The maximum gap near the Fermi level and defect formation energy of point defects in crystals that contain aluminium

For 19 point defects in crystals that contain aluminium, the following table gives the maximum gap near the Fermi level and defect formation energy as calculated with PBEsol in VASP.

```
crystal       crystal structure                                                                              defect  max. gap near the Fermi level (eV)  defect formation energy (eV)
AlGaO3                     C2/m                                                 Al-on-Ga antisite, cell of 30 atoms                                3.39                          -2.9
Al3BAs2P2                  P3m1                                                    O interstitial, cell of 33 atoms                                0.45                          -2.7
AlGa5N6                      Cm                                   Al-on-Ga antisite (site 1 of 5), cell of 36 atoms                                2.14                          -1.7
ScAlO3                      R32                                                 Sc-on-Al antisite, cell of 40 atoms                                4.34                          -1.2
Al2In2PN3                    Pm  N vacancy (site 1 of 3), −2.4% biaxial strain in the (001) plane, cell of 31 atoms                                0.70                          -1.2
Al2Ga2SbAs3                Amm2                                                 As-on-Sb antisite, cell of 48 atoms                                0.41                          -0.8
Al5As4P                     R3m                                    P-on-As antisite (site 3 of 4), cell of 40 atoms                                1.27                          -0.2
Al3In2Sb3As2                 Cm                         Al-on-In antisite (next to 1 As and 3 Sb), cell of 30 atoms                                0.50                          -0.2
Al3Ga2Sb5                  Imm2                                                 Al-on-Ga antisite, cell of 30 atoms                                0.87                           0.0
Al4Ga3P7                    R3m                                   Ga-on-Al antisite (site 2 of 4), cell of 42 atoms                                1.43                           0.3
Al4GaP5                      Cm                                                   Cu interstitial, cell of 31 atoms                                1.34                           1.6
Al2AsP                    P-4m2                                                    H interstitial, cell of 33 atoms                                0.87                           1.8
AlGaInN3                   P3m1                                                    N interstitial, cell of 25 atoms                                0.33                           2.9
AlAs                   wurtzite                                                        As vacancy, cell of 35 atoms                                0.64                           3.7
InAlN2                    I-42d                                                   Cu interstitial, cell of 33 atoms                                0.67                           3.8
ScAl3Ga2N6                   Cm                                           N vacancy (site 2 of 6), cell of 35 atoms                                2.04                           4.5
YAl2N3                   Cmc2_1                                           N vacancy (3-fold site), cell of 35 atoms                                1.56                           4.7
ScAl3O6                      R3                                           O vacancy (site 1 of 2), cell of 39 atoms                                2.57                           6.9
LaAlO3                     R-3c                                                        Al vacancy, cell of 39 atoms                                3.91                          12.5
```

We find no clear connection between the defect formation energy and the maximum gap near the Fermi level of these crystals. The maximum gap near the Fermi level is largest for the Sc-on-Al antisite in ScAlO3, at 4.34 eV, and smallest for the N interstitial in AlGaInN3, at 0.33 eV. Averaged over the 4 crystals that contain oxygen, the maximum gap near the Fermi level is 3.55 eV, compared with 1.01 eV for the rest.

All defects here carry no charge. Their energies assume exchange of atoms with the pure elements.